Each row of the table is one of 7 point defects in crystals that contain sulfur. The columns give the gap between filled and empty levels and maximum atomic spin moment. These are results of LDA calculations in GPAW. These calculations start from structures relaxed with PBE.

| crystal | crystal structure | defect | gap between filled and empty levels (eV) | max. spin moment of an atom (μB) |
|---|---|---|---|---|
| MoSeS | – | 14.3% Cl, sheet | 0.000 | 0.21 |
| NaS | P6_3/mmc | P-doped, cell of 32 atoms | 0.000 | 0.21 |
| ZnCd5Se5S | P3m1 | Cd vacancy (site 3 of 5), cell of 35 atoms | 0.000 | 0.00 |
| Zn6TeS5 | P3m1 | Sb-doped, cell of 36 atoms | 0.061 | 0.26 |
| HfSnS4 | Imma | P-doped, cell of 24 atoms | 0.073 | 0.24 |
| KFeS2 | C2/c | Se-doped, cell of 32 atoms | 0.305 | 2.53 |
| S | P3_221 | Sb-doped, cell of 27 atoms | 0.422 | 0.28 |

The maximum atomic spin moment ranges from 0.00 μB for the Cd vacancy in ZnCd5Se5S to 2.53 μB for Se-doped KFeS2. The gap between filled and empty levels and the maximum atomic spin moment tend to rise together. There may be exceptions. The tendency does not hold for P-doped HfSnS4 and Sb-doped Zn6TeS5. The gap between filled and empty levels of P-doped HfSnS4 is 0.073 eV, that of Sb-doped Zn6TeS5 is 0.061 eV. The maximum atomic spin moment of P-doped HfSnS4 is 0.24 μB, that of Sb-doped Zn6TeS5 is 0.26 μB, so it is smaller for P-doped HfSnS4.